Calculations were carried out with UPET at the PET-OMat-S level for 7 crystals of space group Immm. The bulk modulus, density and Young's modulus obtained are listed below.

| crystal | bulk modulus (GPa) | density (g/cm³) | Young's modulus (GPa) |
|---|---|---|---|
| GaSb | 47.97 | 6.60 | 70.92 |
| CoNi2Sn6 | 80.10 | 8.07 | 78.47 |
| Mg3Te2Se | 49.50 | 4.55 | 81.84 |
| Ni2RuSi6 | 158.58 | 5.13 | 123.87 |
| TaNbSi2 | 165.16 | 8.60 | 199.01 |
| MnFeNi5Pt | 179.09 | 10.48 | 236.21 |
| HfV2C3 | 264.60 | 8.59 | 386.97 |

The highest density in the table is found for MnFeNi5Pt (10.48 g/cm³), and the lowest for Mg3Te2Se (4.55 g/cm³). Where the density is higher, the bulk modulus is mostly higher too.

Not every pair fits. For GaSb the density is 6.60 g/cm³ and the bulk modulus is 47.97 GPa. For Mg3Te2Se they are 4.55 g/cm³ and 49.50 GPa. The bulk modulus of GaSb is lower, although its density is higher. Although TaNbSi2 and HfV2C3 have almost equal densities (8.60 g/cm³ and 8.59 g/cm³), a clear difference in the bulk modulus is found, with 165.16 GPa against 264.60 GPa.